For 6 point defects in crystals that contain oxygen, we calculated the substitution energy, maximum atomic spin moment and gap between filled and empty levels with PBEsol, using VASP, and collect the results here.

```
crystal    crystal structure                      defect  substitution energy (eV)  max. spin moment of an atom (μB)  gap between filled and empty levels (eV)
Ba2TiSnO6              Fm-3m  Fe-doped, cell of 40 atoms                     6.935                             3.163                                     0.000
MgSnO3                   R-3  In-doped, cell of 40 atoms                     2.581                             0.096                                     0.000
Sr2NiWO6                I4/m  Zn-doped, cell of 40 atoms                    −1.446                             1.568                                     0.780
LiTaO3                  Cmcm   F-doped, cell of 30 atoms                     1.153                             0.257                                     0.287
SrTiGeO5              P2_1/c   V-doped, cell of 32 atoms                    −1.565                             0.552                                     0.000
TiO2                I4_1/amd  Cu-doped, cell of 54 atoms                    10.119                             0.386                                     0.295
```

The 3 crystals that contain titanium have a mean gap between filled and empty levels of 0.098 eV, the others 0.356 eV. No clear link between gap between filled and empty levels and maximum atomic spin moment appears in these data. For the defect energies, atoms are exchanged with the pure elements, and every defect is neutral.